### Table of formation energies: crystals of space group Pm

Below are 7 crystals of space group Pm. Their formation energies come from PBE+D3(BJ) calculations run in VASP. The column for mean atomic mass is taken from the formula alone.

```
crystal     mean atomic mass (u)  formation energy (eV/atom)
Sb8Te5SeS6                  94.2                       -0.22
VPtSe2S2                    78.0                       -0.55
ZrTi2SnS8                   46.8                       -1.21
Ti4SeS7                     41.2                       -1.37
CrMoSe6                     77.7                        0.05
WAsBr                      112.9                        0.00
NbInSe2S2                   71.6                       -0.63
```

Sorting by formation energy roughly sorts by mean atomic mass as well, in the same direction. This does not hold for CrMoSe6 against Sb8Te5SeS6. With 0.05 eV/atom its formation energy is higher than the -0.22 eV/atom of Sb8Te5SeS6, but its mean atomic mass is lower: 77.7 u compared with 94.2 u. The formation energy is highest for CrMoSe6 (0.05 eV/atom) and lowest for Ti4SeS7 (-1.37 eV/atom).